## Calculated formation energy and minimum optical phonon frequency of crystals of two elements

The table lists the formation energy and minimum optical phonon frequency of 15 crystals of two elements. All values were calculated with MACE-MPA-0 in MACE.

```
crystal             formation energy (eV/atom)  min. optical phonon at Γ (cm⁻¹)
Si6C5 (C2/m)                            0.6089                              131
Na3N (ReO3 type)                        0.1944                              101
CoCu (R-3m)                             0.1346                              119
AuO2 (Fd-3m)                            0.0872                              104
NiCu4 (C2/m)                            0.0044                              128
AuPb4 (Ccce)                           -0.0294                               17
Mo6C5 (C2/m)                           -0.0338                              105
AgAu (P4/mmm)                          -0.0561                               87
Fe3Pt (Cu3Au type)                     -0.0733                              127
Ta2W3 (C2/m)                           -0.0752                              119
Ag2O (Pn-3m)                           -0.1809                               29
GaPt7 (Fm-3m)                          -0.2394                               33
NbAl5 (R-3c)                           -0.2733                              135
TaSi2 (Fddd)                           -0.4661                              130
Al2Ru (I4/mmm)                         -0.6904                              229
```

The minimum optical phonon frequency is highest for Al2Ru, with 229 cm⁻¹. It is lowest for AuPb4, with 17 cm⁻¹. Knowing the minimum optical phonon frequency of a crystal in this table says little about its formation energy. Si6C5 and TaSi2 match closely in minimum optical phonon frequency (131 cm⁻¹, 130 cm⁻¹). Their formation energy values of 0.6089 eV/atom and -0.4661 eV/atom do not. Averaged over the 3 crystals that contain gold, the minimum optical phonon frequency is 69 cm⁻¹. Averaged over all others, it is 116 cm⁻¹.